**Calculated change in volume per atom and substitution energy, tin-doped crystals**

For 16 tin-doped crystals, the change in volume per atom and substitution energy were calculated with SevenNet-l3i5 in SevenNet 0.13.0 and collected in the table below.

```
crystal     crystal structure                                                                defect  change in volume (%)  substitution energy (eV)
TiN                 rock salt                                            Sn-doped, cell of 32 atoms                   2.6                       6.5
Hf2TiN3                I4/mmm                                            Sn-doped, cell of 30 atoms                   1.9                       6.0
SiN2                     Pa-3                                            Sn-doped, cell of 48 atoms                   2.4                       4.3
Al3Ga2InN6               P3m1                                            Sn-doped, cell of 36 atoms                   2.3                       2.2
GaAlP2                    R3m  Sn-doped, +4.5% biaxial strain in the (0001) plane, cell of 28 atoms                   1.2                       1.6
MgGeP2                  I-42d                                            Sn-doped, cell of 32 atoms                   2.1                       1.4
BAs               zinc blende                                            Sn-doped, cell of 54 atoms                   1.0                       1.1
ZnTe              zinc blende                                            Sn-doped, cell of 32 atoms                   1.9                       0.9
TiSi2                    Fddd   Sn-doped, +2.4% biaxial strain in the (001) plane, cell of 36 atoms                   1.1                       0.9
AlGaIn2As4                R3m                                            Sn-doped, cell of 32 atoms                   1.6                       0.9
Al2Pt            antifluorite                                            Sn-doped, cell of 24 atoms                   1.3                       0.5
AlGaSbAs                 Pmm2     Sn-doped, −3% biaxial strain in the (001) plane, cell of 32 atoms                   0.2                       0.5
AlGa3Sb4                 Pmm2                                            Sn-doped, cell of 32 atoms                  −0.1                       0.4
InPbTe2                  R-3m                                            Sn-doped, cell of 28 atoms                   0.6                       0.0
GaTe                rock salt                                            Sn-doped, cell of 54 atoms                   0.9                      −0.1
Ba2MgGa7                P-4m2                                            Sn-doped, cell of 40 atoms                   0.8                      −0.1
```

Of all entries, Sn-doped TiN had the largest change in volume per atom, at 2.6 %, and Sn-doped AlGa3Sb4 the smallest, at −0.1 %. In most pairs of crystals, the one with the higher substitution energy also had the larger change in volume per atom. Not every pair followed it. Sn-doped GaAlP2 had a higher substitution energy than Sn-doped ZnTe (1.6 eV against 0.9 eV), but a change in volume per atom of 1.2 %, which was smaller than the 1.9 % of Sn-doped ZnTe. Of the crystals in the table, 4 contain nitrogen. Their mean change in volume per atom was 2.3 %, against 1.1 % for the others. All defects were treated as neutral. Their energies refer to atoms exchanged with the pure elements.